### Volume per atom and density in crystals of two elements

For 15 crystals of two elements, the volume per atom and density given below were obtained from vdW-DF-cx calculations performed in VASP 6.6.1.

```
crystal,structure,volume per atom (Å³),density (g/cm³)
SnC7,P-43m,8.1,5.19
VN,P-62m,9.1,5.92
RhO2,rutile,10.3,7.23
NiCu,P4/mmm,10.9,9.32
AlFe,CsCl type,11.6,5.92
CoRu,Cmmm,12.4,10.71
FePd,CsCl type,13.6,9.93
MoP,WC type,14.3,7.39
SnC,zinc blende,16.1,6.75
Ga2Ru,P4/mmm,16.7,8.00
Al2Pt,antifluorite,17.2,8.02
KN3,R-3m,20.4,1.65
InTe,rock salt,29.6,6.80
Sn7C,P-43m,29.7,5.90
SnTe,rock salt,31.4,6.50
```

The density shows no systematic dependence on the volume per atom among these crystals. Dividing the mean atomic mass in u by the volume per atom in Å³ and multiplying by 1.6605 gives the density in g/cm³. The lowest density in the table is that of KN3 (1.65 g/cm³), and the highest density is that of CoRu (10.71 g/cm³).